### Worked example: minimum direct gaps for crystals of space group Cmmm

The minimum direct gaps of 13 crystals of space group Cmmm are given below. These values come from calculations with LDA in SIESTA 5.4.2. All crystal structures had been optimized with PBEsol before the calculations. Note on the mass column: it comes from the formula alone, not from the calculations.

```
crystal      minimum direct gap (eV)  mean atomic mass (u)
SiGeO4                           2.8                    27
ZrTiO4                           2.2                    34
Li3TaNb2O9                       1.9                    35
MgCdF4                           4.2                    35
Na3TaNb2O9                       1.9                    39
ScTaO4                           2.4                    48
Ba2CaZr3O9                       3.3                    49
ZrHfO4                           3.5                    56
Ba2CaHf3O9                       3.7                    66
Cs2Ge2BrCl5                      0.5                    67
Cs2Sn2BrCl5                      0.5                    76
Cs2Ba2BrCl5                      4.3                    80
Cs2Pb2BrCl5                      1.8                    94
```

Does the minimum direct gap follow the mean atomic mass? For these crystals, no clear pattern emerges. For Ba2CaHf3O9 and Cs2Ge2BrCl5, the mean atomic mass is almost the same, at 66 u and 67 u. The minimum direct gap is clearly different. It is 3.7 eV for Ba2CaHf3O9 and 0.5 eV for Cs2Ge2BrCl5.